## Crystals of space group I4mm and their band gap and volume per atom

The following table holds calculated band gap and volume per atom for 6 crystals of space group I4mm. Quantum ESPRESSO was used with PBE+D3(BJ) for all of them.

```
crystal	band gap (eV)	volume per atom (Å³)
In2AuBi2	0.00	25.8
MgSnS2	1.22	21.1
In2CuBi2	0.00	24.6
Ag4I2BrCl	1.03	26.8
BiSb3Br4O4	1.58	20.2
Bi3SbBr4O4	1.67	20.7
```

The mean band gap is 1.43 eV for the 3 crystals that contain bromine. It is 0.41 eV for the others. The volume per atom and the band gap tend to move in opposite directions. There may be exceptions. An exception is Ag4I2BrCl. Its volume per atom of 26.8 Å³ is larger than the 24.6 Å³ of In2CuBi2. Its band gap of 1.03 eV is larger than the 0.00 eV of In2CuBi2.

Expect the band gaps from PBE+D3(BJ) to be smaller than measured ones, as is usual.